Below are the shear modulus, Poisson's ratio, volume per atom and elastic constant C44 of 11 crystals of space group F-43m, all calculated with MACE-MPA-0 using MACE.

\begin{tabular}{lrrrr}
\hline
crystal & shear modulus (GPa) & Poisson's ratio & volume per atom (Å³) & C44 (GPa) \\
\hline
CsKSnCl6 & 4.73 & 0.239 & 32.3 & 5 \\
TiAlFeCo & 111.71 & 0.255 & 12.3 & 126 \\
Si8Ge7C & 36.48 & 0.272 & 20.3 & 47 \\
BaHfAl4 & 36.41 & 0.292 & 20.7 & 37 \\
ZrNi4Cu & 81.94 & 0.304 & 12.9 & 93 \\
MnCoOsSi & 98.50 & 0.304 & 12.2 & 124 \\
MnGaFePt & 54.78 & 0.351 & 13.8 & 106 \\
MgTi4ZnS8 & 27.54 & 0.355 & 19.1 & 35 \\
MgTaZnRe & 48.15 & 0.365 & 15.8 & 85 \\
TiAlIr4 & 59.00 & 0.383 & 16.0 & 78 \\
MnAlAgPt & 25.94 & 0.417 & 15.4 & 72 \\
\hline
\end{tabular}

In this set, CsKSnCl6 has the largest volume per atom and MnCoOsSi the smallest volume per atom, with values of 32.3 Å³ and 12.2 Å³. Crystals with a larger volume per atom mostly have a lower elastic constant C44. Against this trend, TiAlFeCo has an elastic constant C44 of 126 GPa, which is higher than the 124 GPa of MnCoOsSi, although its volume per atom of 12.3 Å³ is larger than the 12.2 Å³ of MnCoOsSi.